## Crystals of space group Pmmn: computed maximum atomic spin moment, density of states near the Fermi level and degree of spin polarisation near the Fermi level

For 7 crystals of space group Pmmn, the maximum atomic spin moment, density of states near the Fermi level and degree of spin polarisation near the Fermi level were calculated with PBEsol using GPAW. The values are given below. No calculation is needed for the mean atomic mass, which is fixed by the formula of each crystal.

| crystal | max. spin moment of an atom (μB) | mean atomic mass (u) | DOS within 0.2 eV of the Fermi level (states/eV per atom) | degree of spin polarisation (%) |
|---|---|---|---|---|
| Ni3Pd | 0.738 | 70.6 | 1.9 | 82.62 |
| AlCo3 | 1.291 | 50.9 | 1.2 | 65.27 |
| CoNi | 1.692 | 58.8 | 1.1 | 71.84 |
| NiCu | 0.314 | 61.1 | 1.0 | 46.71 |
| FeNi | 2.491 | 57.3 | 0.9 | 47.89 |
| FeNi3 | 2.697 | 58.0 | 0.9 | 62.42 |
| NaCoO2 | 0.559 | 28.5 | 0.8 | 67.76 |

In terms of maximum atomic spin moment, FeNi3 comes out on top with 2.697 μB, and NiCu at the bottom with 0.314 μB. When maximum atomic spin moment is compared with mean atomic mass, no clear pattern is found for these crystals.